Computed band gaps of crystals of space group P-3m1

The table gives band gaps of 9 crystals of space group P-3m1. These are calculated values, obtained with G0W0@PBEsol in VASP 6.6.1. The input structures had already been relaxed using rev-vdW-DF2. The calculations do not give the mean atomic mass. The formula fixes it.

```
crystal,mean atomic mass (u),band gap (eV)
Si3H,21.32,1.469
Ga2Ge2O5,40.52,1.096
Sc2Ge2S5,43.94,1.242
In2Ge2O5,50.54,0.575
Sc2Ge2Se5,70.00,1.070
Sc2Pb2Se5,99.91,0.728
Ge2As2Te5,103.68,0.378
Ge2Sb2Te5,114.09,0.339
Pb2Bi2Se5,136.36,0.580
```

In most cases, a larger band gap goes with a lower mean atomic mass. The trend fails for Sc2Pb2Se5 and In2Ge2O5. Of the two, Sc2Pb2Se5 has the larger band gap, at 0.728 eV against 0.575 eV. Yet its mean atomic mass of 99.91 u is higher than the 50.54 u of In2Ge2O5. In2Ge2O5 (0.575 eV) and Pb2Bi2Se5 (0.580 eV) are close in band gap. Their mean atomic mass values, 50.54 u and 136.36 u, are well apart.